We calculated the volume per atom and density of 13 crystals of space group F-43m that contain chlorine with PBE in VASP, and the table summarizes the results. Keep in mind that the mean atomic mass is taken from the formula and is not an outcome of the calculations.

| crystal | volume per atom (Å³) | density (g/cm³) | mean atomic mass (u) |
|---|---|---|---|
| RuH4Cl | 7.7 | 5.0 | 23.43 |
| Al5Cl | 19.5 | 2.4 | 28.39 |
| WCl5 | 19.9 | 5.0 | 60.18 |
| ZrHCl4 | 20.1 | 3.2 | 39.01 |
| BiCl4F | 21.0 | 4.9 | 61.63 |
| SiCl5 | 21.9 | 2.6 | 34.22 |
| HoAuCl4 | 22.1 | 6.3 | 83.95 |
| GeCl5 | 22.2 | 3.1 | 41.65 |
| AuBiCl4 | 23.3 | 6.5 | 91.29 |
| Si4Cl | 24.4 | 2.0 | 29.56 |
| SnBr4Cl | 27.6 | 4.7 | 78.96 |
| Cd3Cl2 | 32.3 | 4.2 | 81.63 |
| Hf4Cl3 | 34.6 | 5.6 | 117.19 |

- Of all the crystals listed, AuBiCl4 has the highest density, at 6.5 g/cm³. The lowest value belongs to Si4Cl, at 2.0 g/cm³.
- Crystals with a higher mean atomic mass mostly have a higher density as well, though this is a tendency and not a strict rule.
- Compare GeCl5 with RuH4Cl. Although GeCl5 has the higher mean atomic mass (41.65 u versus 23.43 u), its density of 3.1 g/cm³ is lower than the 5.0 g/cm³ of RuH4Cl.
- GeCl5 has the heavier atoms, yet it is the less dense of the two. This is because its volume per atom is larger, 22.2 Å³ compared with 7.7 Å³ for RuH4Cl, which more than offsets the higher mass.